This table gathers 8 crystals of three elements and gives the elastic constant C11, elastic constant C12, elastic constant C44 and Fermi velocity of each, as PBEsol predicts them in Quantum ESPRESSO 7.5.

| crystal | C11 (GPa) | C12 (GPa) | C44 (GPa) | mean Fermi velocity (×10⁵ m/s) |
|---|---|---|---|---|
| Li2InRh (F-43m) | 94.97 | 72.75 | 50 | 7.6 |
| Al2NiRu (Heusler) | 274.09 | 156.28 | 124 | 4.5 |
| LiCu2Si (Heusler) | 160.21 | 105.05 | 110 | 10.7 |
| ScAlPd2 (Heusler) | 182.66 | 128.91 | 59 | 6.4 |
| VInFe2 (Heusler) | 337.06 | 155.35 | 90 | 1.5 |
| CdAg2Au (Heusler) | 113.39 | 123.72 | 64 | 13.6 |
| NbAlCo2 (P4/mmm) | 331.61 | 142.65 | 127 | 3.9 |
| Li2CuPb (F-43m) | 67.90 | 42.34 | 48 | 10.1 |

- Between VInFe2, at 1.5 ×10⁵ m/s, and CdAg2Au, at 13.6 ×10⁵ m/s, lie the Fermi velocities of all the other crystals.
- The table shows an opposing tendency: a higher elastic constant C11 usually goes with a lower Fermi velocity.
- Compare LiCu2Si with Li2InRh. The elastic constant C11 is higher for LiCu2Si, 160.21 GPa against 94.97 GPa, and still the Fermi velocity of LiCu2Si is higher: 10.7 ×10⁵ m/s against 7.6 ×10⁵ m/s.
- On average, the Fermi velocity comes to 4.9 ×10⁵ m/s for the 3 crystals that contain aluminium and to 8.7 ×10⁵ m/s for the rest.